The formation energy and band gap of 10 crystals of space group P-3m1 that contain sulfur were computed at the PBE+D3(BJ) level with Quantum ESPRESSO. The table below gives the results. The mean atomic mass column followed directly from each formula and was not calculated.

| crystal | formation energy (eV/atom) | band gap (eV) | mean atomic mass (u) |
|---|---|---|---|
| Mg3SeS2 | -1.500 | 2.032 | 36 |
| Al2SeS | -0.780 | 1.224 | 41 |
| Ga2SeS2 | -0.447 | 0.000 | 57 |
| Li2Ag4S3 | -0.334 | 0.000 | 60 |
| Ga2SeS | -0.634 | 1.189 | 63 |
| GaInSeS | -0.537 | 0.639 | 74 |
| In2SeS2 | -0.350 | 0.000 | 75 |
| Cd3SeS2 | -0.577 | 0.000 | 80 |
| La2SeS2 | -1.677 | 1.755 | 84 |
| Bi3Te2S | -0.230 | 0.000 | 152 |

In general, the band gap was smaller where the formation energy was higher. Against this, Mg3SeS2 had a higher formation energy than La2SeS2 (-1.500 eV/atom and -1.677 eV/atom), while its band gap was larger (2.032 eV and 1.755 eV). PBE+D3(BJ) band gaps tend to underestimate the measured gaps.